Table: minimum direct gaps for crystals of four elements

Below are calculated minimum direct gaps for 15 crystals of four elements. The method throughout is LAK, and the code is VASP. Keep in mind that the geometries were taken from a PBEsol relaxation done beforehand. The mean atomic mass column is taken from the formula, not from any of the runs.

```
crystal     structure  mean atomic mass (u)  minimum direct gap (eV)
ZrHfPb3O7        I4mm                  83.6                     2.41
Ga5Sb2As2P        R3m                  77.3                     0.17
NbPb2SbO6        Pmm2                  72.5                     1.40
In2CuAsS2       I-4m2                  72.0                     0.24
LiLu4ScS8       F-43m                  72.0                     2.70
BaSrHf2O6      P4/mmm                  67.8                     4.78
MgZn2Se2S       I-4m2                  57.5                     3.02
MgZn5Se3S3         Pm                  57.0                     2.66
Ba3HfTi2O9       P4mm                  55.3                     2.54
Zr2HfSnO8        Amm2                  50.6                     3.92
Li2NbBiO6          R3                  41.2                     2.14
KLiI2O8          R-3m                  35.7                     2.81
AlGaPN           Pmm2                  35.4                     0.41
Zr2SiGeO8        Cmm2                  34.3                     3.32
MgZnNF          P-6m2                  30.7                     0.33
```

The minimum direct gap ranges from 0.17 eV for Ga5Sb2As2P up to 4.78 eV for BaSrHf2O6. Knowing the minimum direct gap of a crystal here does not tell you much about its mean atomic mass. Averaged over the 4 crystals that contain hafnium, the minimum direct gap is 3.41 eV, compared with 1.75 eV for the remaining ones.